PBEsol calculations in GPAW 26.7.0 gave the formation energies listed here for 16 crystals of space group Pm. Unlike the other columns, the mean atomic mass is taken from the formula.

| crystal | mean atomic mass (u) | formation energy (eV/atom) |
|---|---|---|
| Zr4HfWN6 | 68 | -1.641 |
| Hf3Ti2MoN6 | 68 | -1.631 |
| Zr2TaNbC2N2 | 64 | -1.238 |
| CdPbTe2O6 | 67 | -1.068 |
| Nb3Pt4WSi4 | 113 | -0.719 |
| Nb3Ni4WSi4 | 67 | -0.706 |
| Pd5Pt3Si7Ge | 87 | -0.637 |
| CoNi4Pt3Si8 | 69 | -0.631 |
| ZnCd7Te4Se2S2 | 99 | -0.467 |
| Ta2W2Te6SeS | 134 | -0.334 |
| Ga2In2SbAs3 | 89 | -0.188 |
| CoNiPdPt | 105 | -0.016 |
| Al4Ga3In | 54 | 0.062 |
| AlCd2Ru | 88 | 0.084 |
| ZrSi7Ge3C5 | 35 | 0.085 |
| Si2GeC | 35 | 0.718 |

The formation energy says little about the mean atomic mass in this set of crystals. The formation energy of AlCd2Ru and of ZrSi7Ge3C5 is almost equal, 0.084 eV/atom and 0.085 eV/atom, yet the mean atomic mass differs clearly, 88 u against 35 u.

Some of these crystals exist only on paper, and calculations like these cannot tell whether all of them can be made.